### Crystals that contain antimony, calculated mean nearest-neighbour distance and density

Unnamed-code calculations with r2SCAN+SOC gave the mean nearest-neighbour distance and density of the 18 crystals that contain antimony set out in the table. The column of mean atomic mass comes from the chemical formula, not from the calculations.

```
crystal          structure  mean nearest-neighbour distance (Å)  density (g/cm³)  mean atomic mass (u)
Cu3SbS4              I-42m                                2.307             4.73                 55.08
Ga4SbAsP2              R3m                                2.411             4.87                 67.19
Ga3SbAsP              P3m1                                2.439             5.07                 72.80
Al5Ga2Sb2As5           R3m                                2.489             4.32                 63.75
Ga2SbAs              P-4m2                                2.529             5.42                 84.03
Al5In2Sb2As5           R3m                                2.534             4.46                 70.19
NbRuSb        half-Heusler                                2.668             8.96                105.25
Al3Ga2InSb6           P3m1                                2.682             4.89                 88.81
LaOs4Sb12             Im-3                                2.690             9.52                138.88
La2BeSb2Te           P-6m2                                2.761             4.67                109.66
Li3Sb               I4/mmm                                2.833             3.38                 35.65
InSb              wurtzite                                2.837             5.57                118.29
InSb           zinc blende                                2.839             5.58                118.29
In7Au4Sb             P-43m                                2.842             9.93                142.78
AlIn2Sb3             P-3m1                                2.946             6.46                103.65
La3Sb2S              P-3m1                                3.143             6.01                115.39
KCdSb               P4/nmm                                3.180             4.69                 91.09
La4BiSb3             Pm-3m                                3.289             6.59                141.24
```

The mean nearest-neighbour distance is largest for La4BiSb3 (3.289 Å) and smallest for Cu3SbS4 (2.307 Å). By and large, the mean nearest-neighbour distance rises with the mean atomic mass. Crystals whose mean atomic mass is higher tend to have a mean nearest-neighbour distance that is larger. It does not hold for LaOs4Sb12 against KCdSb: mean atomic mass 138.88 u against 91.09 u, but mean nearest-neighbour distance 2.690 Å against 3.180 Å, so the mean nearest-neighbour distance of LaOs4Sb12 is smaller. With a mean atomic mass of 138.88 u, LaOs4Sb12 is very near La4BiSb3 at 141.24 u. The mean nearest-neighbour distance is another matter: 2.690 Å against 3.289 Å.